### Crystals that contain tellurium: effective hole mass, volume per atom, minimum direct gap and formation energy

Calculations with PBE in Quantum ESPRESSO gave the effective hole mass, volume per atom, minimum direct gap and formation energy of the 6 crystals that contain tellurium listed here.

```
crystal,structure,hole mass (mₑ),volume per atom (Å³),minimum direct gap (eV),formation energy (eV/atom)
Mg7Te2Se2S3,Imm2,0.606,27.04,1.865,-1.19
Mg5Te3Se2,R3m,0.507,31.30,1.757,-1.00
Y2Te2Se,P-6m2,0.222,36.06,1.398,-1.38
ZnPbTe2,P3m1,0.480,37.42,1.027,-0.31
Zn5Te3Se2,R3m,0.189,27.07,0.498,-0.53
ZnCd3Te3Se,R3m,0.136,32.89,0.349,-0.48
```

Of all entries, the formation energy of ZnPbTe2 was highest (-0.31 eV/atom), and that of Y2Te2Se was lowest (-1.38 eV/atom). A higher formation energy generally went together with a smaller minimum direct gap. Mg7Te2Se2S3 and Y2Te2Se did not follow this tendency. Mg7Te2Se2S3 had the higher formation energy of the two (-1.19 eV/atom against -1.38 eV/atom), but its minimum direct gap of 1.865 eV was larger than the 1.398 eV of Y2Te2Se. Averaged over the 3 crystals that contain zinc, the formation energy was -0.44 eV/atom. For the remaining crystals the mean was -1.19 eV/atom.